We report the density of states near the Fermi level, phonon-limited resistivity at 300 K, electron mean free path at 300 K and mean nearest-neighbour distance of 9 crystals that contain oxygen. Every value results from a calculation with r2SCAN in the unnamed code.

```
crystal  structure  DOS within 0.2 eV of the Fermi level (states/eV per atom)  resistivity from phonons at 300 K (μΩ cm)  electron mean free path at 300 K (nm)  mean nearest-neighbour distance (Å)
Y3AlO        Pm-3m                                                       0.58                                       31.1                                      5                                 2.56
V4C3O         Cmmm                                                       0.46                                       34.7                                      4                                 2.03
Y3MgO        Pm-3m                                                       0.45                                       29.2                                      9                                 2.62
Sc3GaO       Pm-3m                                                       0.59                                       32.1                                      5                                 2.35
HfMoCO        P3m1                                                       0.35                                       76.5                                      4                                 2.22
Sc6In2O      Fm-3m                                                       1.10                                       64.4                                      3                                 2.43
Sc6Ga2O      Fm-3m                                                       1.04                                       79.4                                      2                                 2.38
Sc6Al2O      Fm-3m                                                       1.01                                       63.4                                      2                                 2.39
SrAgO2      P4/mmm                                                       0.15                                       14.7                                     15                                 2.25
```

The phonon-limited resistivity at 300 K and the electron mean free path at 300 K run in opposite directions: where the phonon-limited resistivity at 300 K is higher, the electron mean free path at 300 K is usually shorter. HfMoCO and Sc6Al2O illustrate a departure: the phonon-limited resistivity at 300 K is 76.5 μΩ cm for HfMoCO and 63.4 μΩ cm for Sc6Al2O, but the electron mean free path at 300 K of HfMoCO (4 nm) is longer than that of Sc6Al2O (2 nm).